### Mean nearest-neighbour distance and surface energy for a set of films that contain cobalt

This table covers 10 films that contain cobalt. For each, it gives the mean nearest-neighbour distance and surface energy, calculated with EAM in LAMMPS.

| crystal | crystal structure | film | mean nearest-neighbour distance (Å) | surface energy (J/m²) |
|---|---|---|---|---|
| FeCo4(100) | C2/m | 3.6 Å | 2.429 | 2.20 |
| Fe5Co4Ni(110) | P4/mmm | 5.9 Å | 2.429 | 1.72 |
| Fe2CoPt(001) | Cmcm | 6.1 Å | 2.435 | 2.28 |
| AlCoNi(11-20) | P3m1 | 5.2 Å | 2.451 | 2.76 |
| CoNiPd(100) | I4mm | 5.3 Å | 2.454 | 1.88 |
| Fe3CoNiPt(010) | Amm2 | 7.4 Å | 2.482 | 2.15 |
| CoCu(11-20) | R-3m | 8.6 Å | 2.486 | 1.99 |
| Co2Cu(110) | I4/mmm | 5.4 Å | 2.487 | 1.90 |
| CoMo2(101) | I4/mcm | 9.2 Å | 2.500 | 2.26 |
| Ta5CoMo4(110) | P4/mmm | 6.8 Å | 2.699 | 2.15 |

Fe5Co4Ni(110) and Fe2CoPt(001) nearly match in mean nearest-neighbour distance: 2.429 Å against 2.435 Å. In surface energy they do not: 1.72 J/m² against 2.28 J/m². No clear trend connects the mean nearest-neighbour distance with the surface energy in this set.